This page collects the density and effective electron mass of 12 crystals of space group Imm2 that contain nitrogen, as calculated with PBEsol in VASP. The mean atomic mass is not a calculated result. It follows directly from the chemical formula.

```
crystal	density (g/cm³)	mean atomic mass (u)	electron mass (mₑ)
AlGa4In2N7	6.106	45	0.13
Al2Ga3N5	5.028	33	0.22
Ga2B3AsN4	5.362	30	0.39
YGaInN3	7.158	53	0.10
AlGa2N3	5.215	35	0.21
YSc2In2N5	6.405	48	0.27
B5P3N2	3.193	17	0.33
P3N5	3.630	20	0.82
Zr3Ge3N8	5.898	43	0.27
As3N5	5.385	37	0.23
Na2LiN3O6	2.165	16	4.06
ScAlInN3	5.875	38	0.52
```

On the whole, crystals with a higher density also have a higher mean atomic mass, though the trend is not strict. One exception is Ga2B3AsN4 against Al2Ga3N5: Ga2B3AsN4 has the higher density (5.362 g/cm³ against 5.028 g/cm³), yet its mean atomic mass is lower, at 30 u compared with 33 u. Although the atoms of Al2Ga3N5 are heavier, it is the less dense of the two because they take up more room (11.00 Å³ per atom against 9.38 Å³ for Ga2B3AsN4).